# Mean nearest-neighbour distance, maximum atomic spin moment and energy above the bulk of sheets that contain iron

The table lists mean nearest-neighbour distance, maximum atomic spin moment and energy above the bulk for 16 sheets that contain iron, calculated with rev-vdW-DF2 in VASP.

```
crystal           form  mean nearest-neighbour distance (Å)  max. spin moment of an atom (μB)  energy above the bulk (J/m²)
Fe2PBr        3 layers                                 2.35                               2.3                         0.530
MnFeTe2       2 layers                                 2.57                               2.2                         0.482
Fe2TeSe       2 layers                                 2.43                               1.8                         0.466
MnFeSe2       4 layers                                 2.36                               1.5                         0.419
FePS3     single layer                                 2.13                               3.2                         0.322
MnFeP2S6  single layer                                 2.14                               4.0                         0.321
FeBi2Se4      2 layers                                 2.77                               3.3                         0.306
FeI2          3 layers                                 2.80                               3.4                         0.252
FeBr2         4 layers                                 2.60                               3.5                         0.251
VFeBr6    single layer                                 2.51                               3.6                         0.250
FeCl2         3 layers                                 2.45                               3.5                         0.244
TiFeCl6   single layer                                 2.37                               3.6                         0.239
CrFeBr6       2 layers                                 2.51                               3.7                         0.236
FeCuCl4   single layer                                 2.39                               3.7                         0.218
FeCl3         2 layers                                 2.39                               3.8                         0.218
ScFeCl6       2 layers                                 2.41                               3.8                         0.207
```

MnFeP2S6 has the largest maximum atomic spin moment (4.0 μB), MnFeSe2 the smallest maximum atomic spin moment (1.5 μB). On the whole, the energy above the bulk is lower where the maximum atomic spin moment is larger.

The trend does not hold for MnFeP2S6 and TiFeCl6. MnFeP2S6 has the larger maximum atomic spin moment, 4.0 μB against 3.6 μB, but its energy above the bulk is higher, 0.321 J/m² against 0.239 J/m². The mean maximum atomic spin moment is 2.2 μB among the 3 crystals that contain selenium and 3.4 μB among the others.